## The bulk modulus, maximum zone-centre phonon frequency without LO shift, minimum optical phonon frequency and Young's modulus of crystals of space group Cm

The table lists the calculated bulk modulus, maximum zone-centre phonon frequency without LO shift, minimum optical phonon frequency and Young's modulus of 15 crystals of space group Cm, obtained at the PET-OMat-S level with UPET 0.3.1.

```
crystal	bulk modulus (GPa)	max. phonon at Γ, no LO shift (cm⁻¹)	min. optical phonon at Γ (cm⁻¹)	Young's modulus (GPa)
SiC11	352.42	1258.2	306.0	796
NbW2Si5Ge	190.62	402.0	120.4	344
Sc5AlInN7	190.26	642.4	127.0	313
ZrHfSi8C10	185.88	843.5	125.4	272
Ti2MoSi5Ge	141.31	363.9	137.7	223
Ni5Pd3Si8	153.59	411.2	94.8	156
Al3Ga3Sb2N4	110.83	626.5	94.0	142
Ni3Sn3Sb	99.98	240.5	91.4	114
Mg4CdO5	107.68	570.2	86.4	113
AlGa4InP6	72.38	409.1	56.1	111
Al2Sb6PN7	64.65	699.5	25.6	76
Y2Sc3InSb6	56.09	208.5	36.3	60
Zn3Cd3Te5Se	38.61	184.2	27.3	44
CaCu2SnSe3S	48.93	306.8	42.5	34
BiSb3Te5Se	10.11	163.1	35.4	17
```

Among these crystals, SiC11 had the highest minimum optical phonon frequency, at 306.0 cm⁻¹, and Al2Sb6PN7 the lowest, at 25.6 cm⁻¹. The Young's modulus and the minimum optical phonon frequency tended to go up together in this table. Not every pair followed this tendency. NbW2Si5Ge had the higher Young's modulus (344 GPa against 223 GPa for Ti2MoSi5Ge), yet its minimum optical phonon frequency was lower: 120.4 cm⁻¹ against 137.7 cm⁻¹. The expected order also failed to hold for Al2Sb6PN7 and CaCu2SnSe3S. It was Al2Sb6PN7 that had the higher Young's modulus, 76 GPa against 34 GPa, but the minimum optical phonon frequency of Al2Sb6PN7 was lower, 25.6 cm⁻¹ against 42.5 cm⁻¹ for CaCu2SnSe3S. For the 5 crystals that contain silicon, the average minimum optical phonon frequency was 156.9 cm⁻¹. The remaining crystals averaged 62.2 cm⁻¹.